# Band gap and lattice parameter c across a set of crystals of space group I-4 that contain sulfur

The table gives calculated values of the band gap and lattice parameter c for 7 crystals of space group I-4 that contain sulfur. The calculations were done in VASP with optB88-vdW.

```
crystal    band gap (eV)   c (Å)
BeAg2SnS4           0.85  10.408
BeAu2SnS4           0.00  10.598
Na2BeSnS4           2.20   8.993
In4SeC2S            0.30  10.841
Li2BeSnS4           2.36  10.256
Ga4SeC2S            1.47   9.955
Al4SeC2S            1.59   9.781
```

Crystals with a larger band gap mostly have a smaller lattice parameter c, although this is a tendency and not a strict rule. An exception is Li2BeSnS4: its band gap is larger than that of Al4SeC2S (2.36 eV against 1.59 eV), yet its lattice parameter c is larger (10.256 Å against 9.781 Å).

The series Al4SeC2S 9.781 Å, Ga4SeC2S 9.955 Å, In4SeC2S 10.841 Å changes only one element, which moves down a group of the periodic table. The lattice parameter c increases at each step. Looking at the lattice parameter c, the two ends of the range are In4SeC2S with 10.841 Å and Na2BeSnS4 with 8.993 Å.